## Density, Debye temperature and longitudinal speed of sound for a set of crystals that contain niobium

In this example we computed the density, Debye temperature and longitudinal speed of sound of 9 crystals that contain niobium. Every calculation used PET-OMat-S and was run in UPET.

<table>
<tr><th>crystal</th><th>density (g/cm³)</th><th>elastic Debye temperature (K)</th><th>longitudinal speed of sound (km/s)</th></tr>
<tr><td>TaNb3Bi2As2 (Pmm2)</td><td>10.3</td><td>298.78</td><td>4.6</td></tr>
<tr><td>ZrNbNi2Si4 (Pmmm)</td><td>6.0</td><td>308.92</td><td>5.5</td></tr>
<tr><td>NbCoAg (Imma)</td><td>9.3</td><td>341.05</td><td>5.0</td></tr>
<tr><td>Nb2Mo2SeS5 (Pm)</td><td>5.7</td><td>380.67</td><td>5.1</td></tr>
<tr><td>ZrNbW2Si4 (Pm)</td><td>8.9</td><td>426.84</td><td>5.9</td></tr>
<tr><td>Hf4NbC5 (I4/mmm)</td><td>11.7</td><td>552.34</td><td>6.4</td></tr>
<tr><td>Ta2NbC3 (C2/m)</td><td>12.0</td><td>560.39</td><td>6.7</td></tr>
<tr><td>TiNbCrN3 (P3m1)</td><td>6.6</td><td>666.72</td><td>7.8</td></tr>
<tr><td>Zr2Nb2MoC5 (R-3m)</td><td>7.4</td><td>669.51</td><td>8.0</td></tr>
</table>

The density was highest for Ta2NbC3 at 12.0 g/cm³ and lowest for Nb2Mo2SeS5 at 5.7 g/cm³. In this set of crystals, the Debye temperature told us little about the density. We saw no clear pattern between them. Among the crystals, 3 contain carbon. Their mean density was 10.4 g/cm³, while the others had a mean density of 7.8 g/cm³.

A calculation of this kind could not tell us whether all of these crystals can be made. Several of them exist only on paper.